The table below lists the Fermi velocities of 10 crystals of two elements, calculated with PBEsol in GPAW. We did not relax the structures with the same method: that step was done with PBE. No calculation was needed for the mean atomic mass, which is given by the formula.

```
crystal  structure  mean Fermi velocity (×10⁵ m/s)  mean atomic mass (u)
TiW3          P2/m                             4.0                149.85
TaP        WC type                             4.0                105.96
TaAl          R-3m                             4.7                103.97
ScSb     rock salt                             6.5                 83.36
MnPd        P4/mmm                             5.9                 80.68
Zn3In         Pmm2                            11.3                 77.74
YGa2        P6/mmm                             6.4                 76.12
ZnCu     CsCl type                            12.8                 64.46
TiCu          R-3m                             3.2                 55.71
MnAl        P4/mmm                             4.6                 40.96
```

Of all entries, ZnCu has the highest Fermi velocity (12.8 ×10⁵ m/s), while TiCu has the lowest (3.2 ×10⁵ m/s). In this table, the Fermi velocity and the mean atomic mass show no clear relation.